**Table of transverse speed of sound and Young's modulus for crystals that contain cadmium**

Table below has 12 crystals that contain cadmium. Columns: transverse speed of sound and Young's modulus. All values calculated with MACE-MPA-0 in MACE.

| crystal | structure | transverse speed of sound (km/s) | Young's modulus (GPa) |
|---|---|---|---|
| CdFeTe2 | P-4m2 | 1.593 | 37.23 |
| La2Cd3Pt3 | Amm2 | 1.333 | 50.76 |
| ZnCdSeS | Pmm2 | 2.017 | 52.31 |
| Zn2CdSe2S | P1 | 2.103 | 57.10 |
| Zn3CdSe2S2 | R3m | 2.241 | 62.16 |
| Mg3ZnCd4O8 | P1 | 2.413 | 81.69 |
| MgCdSi2P4 | I-4 | 3.179 | 82.07 |
| Mg2Zn3CdO6 | C2 | 2.752 | 98.87 |
| Nb3Cd | Pm-3n | 2.410 | 133.71 |
| CdCoO2 | Pmmm | 2.758 | 139.67 |
| Mg2ZnCdO4 | P4/mmm | 3.545 | 178.04 |
| Mg8ZnCdO10 | C2/m | 4.597 | 228.53 |

Crystals with a higher transverse speed of sound mostly have a higher Young's modulus too. Not without exceptions. One case that does not fit: MgCdSi2P4 against Nb3Cd. The transverse speed of sound of MgCdSi2P4 is higher (3.179 km/s against 2.410 km/s). Its Young's modulus is lower (82.07 GPa against 133.71 GPa). For transverse speed of sound, Mg8ZnCdO10 is at the top with 4.597 km/s and La2Cd3Pt3 at the bottom with 1.333 km/s.